Crystals of space group Cm: maximum zone-centre phonon frequency without LO shift, Debye temperature and bulk modulus

The table below lists the maximum zone-centre phonon frequency without LO shift, Debye temperature and bulk modulus of 11 crystals of space group Cm, all calculated with PET-MAD-S 1.6+D3(BJ) in UPET 0.3.1.

```
crystal	max. phonon at Γ, no LO shift (cm⁻¹)	elastic Debye temperature (K)	bulk modulus (GPa)
Sb2Te2Se	188	177.4	29.10
Sb4TeSe5	201	203.8	35.83
Ga2In3Sb5	210	213.8	45.82
AlGaIn2Sb4	313	220.9	47.10
GaIn5Sb4P2	325	223.7	51.05
Ga3In3Sb2As4	247	253.8	56.05
Ga3In3Sb2N4	619	265.6	89.97
AlGaSe3	408	275.1	59.22
Ga3In3Sb2P4	353	289.6	63.38
Al4In3As2P5	441	362.4	71.61
AlB2PN2	1404	634.9	84.18
```

Of all entries, AlB2PN2 shows the highest maximum zone-centre phonon frequency without LO shift (1404 cm⁻¹). At the other end stands Sb2Te2Se, with 188 cm⁻¹. There is a general tendency for the maximum zone-centre phonon frequency without LO shift to increase along with the bulk modulus, with some departures from it. A case that does not fit is the comparison of Ga3In3Sb2As4 (bulk modulus 56.05 GPa, maximum zone-centre phonon frequency without LO shift 247 cm⁻¹) with AlGaIn2Sb4 (bulk modulus 47.10 GPa, maximum zone-centre phonon frequency without LO shift 313 cm⁻¹), where the higher bulk modulus is accompanied by a lower maximum zone-centre phonon frequency without LO shift.